### Computed density and volume per atom of crystals that contain selenium

The table lists the density and volume per atom of 8 crystals that contain selenium, calculated with PBEsol in VASP 6.6.1.

```
crystal             density (g/cm³)  volume per atom (Å³)
In4SeSO4 (P-6m2)              6.912                  15.2
VSe (Cmcm)                    6.449                  16.7
Zn2SeS (C2/m)                 5.869                  17.1
CuSe (Cmcm)                   6.197                  19.1
Mg3Zn3Se2S4 (R3)              3.499                  22.0
Zn5TeSe2S2 (I-4m2)            5.082                  22.1
GeSeS (I2_12_12_1)            4.044                  25.1
Cs4TiSe4 (P-43m)              4.189                  39.4
```

- The largest volume per atom in the table was found for Cs4TiSe4, at 39.4 Å³, and the smallest for In4SeSO4, at 15.2 Å³.
- Across the table, the volume per atom mostly decreased where the density increased.
- One deviation concerned Cs4TiSe4 and Mg3Zn3Se2S4. Although Cs4TiSe4 had the higher density, with 4.189 g/cm³ against 3.499 g/cm³, its volume per atom (39.4 Å³) was larger than that of Mg3Zn3Se2S4 (22.0 Å³).
- Cs4TiSe4 occupied more volume per atom than Mg3Zn3Se2S4 but was nevertheless denser. The reason was the mean atomic mass, which was 99 u for Cs4TiSe4 and 46 u for Mg3Zn3Se2S4. Density being mean atomic mass over volume per atom, the heavier atoms outweighed the larger volume.